The table below lists the density and volume per atom of 10 crystals of space group Pm-3n, as calculated with r2SCAN in the unnamed plane-wave code. The values of the mean atomic mass follow directly from the chemical formula and are not calculated results.

```
crystal  density (g/cm³)  volume per atom (Å³)  mean atomic mass (u)
B                    3.0                   6.1                    11
Sc                   2.9                  25.8                    45
Ga                   6.3                  18.4                    70
Se                   6.3                  20.8                    79
Ti3Pt                8.9                  15.9                    85
Sr                   2.6                  56.9                    88
In                   7.0                  27.1                   115
Nb3Pb               10.5                  19.2                   121
Ba                   3.4                  66.9                   137
Tl                  11.2                  30.4                   204
```

A larger volume per atom tends to go with a higher mean atomic mass in this table. An exception is found in Sc and Ti3Pt: Sc has the larger volume per atom of the two (25.8 Å³ against 15.9 Å³), yet its mean atomic mass is lower than that of Ti3Pt (45 u against 85 u). In this set, the volume per atom is largest for Ba and smallest for B, with values of 66.9 Å³ and 6.1 Å³.